**Computed minimum direct gap, surface energy and electron affinity of films with (11-20) faces that contain oxygen**

Using the unnamed code with r2SCAN, the minimum direct gap, surface energy and electron affinity were calculated for 9 films with (11-20) faces that contain oxygen, and the table below presents them side by side.

| crystal | crystal structure | film | minimum direct gap (eV) | surface energy (J/m²) | electron affinity (eV) |
|---|---|---|---|---|---|
| Y2ZnNiO6(11-20) | R-3 | 8.1 Å | 0.704 | 1.341 | 5.839 |
| GaBiTeO6(11-20) | P312 | 7.8 Å | 2.498 | 1.188 | 4.857 |
| MgAlInO4(11-20) | R3m | 5.0 Å | 2.235 | 1.450 | 3.570 |
| Mg3ZnO4(11-20) | R-3m | 7.5 Å | 1.879 | 2.280 | 2.885 |
| MgSiO3(11-20) | R-3 | 4.7 Å | 4.554 | 1.449 | 2.431 |
| CuScO2(11-20) | R-3m | 9.6 Å | 2.586 | 1.192 | 1.690 |
| Sc2O3(11-20) | P-3m1 | 10.1 Å | 3.531 | 1.732 | 1.532 |
| LaYO3(11-20) | P-3m1 | 7.5 Å | 3.284 | 1.172 | 1.026 |
| KClO3(11-20) | R3m | 14.3 Å | 5.707 | 0.176 | 0.932 |

KClO3(11-20) stands out with a minimum direct gap of 5.707 eV, the largest in the table, while the minimum direct gap of Y2ZnNiO6(11-20), at 0.704 eV, is the smallest. As a tendency, the crystals whose electron affinity is larger show a smaller minimum direct gap, even if a few do not fit. A counterexample is provided by GaBiTeO6(11-20), whose electron affinity of 4.857 eV is larger than the 2.885 eV of Mg3ZnO4(11-20), while its minimum direct gap (2.498 eV) is nevertheless larger than the 1.879 eV of Mg3ZnO4(11-20).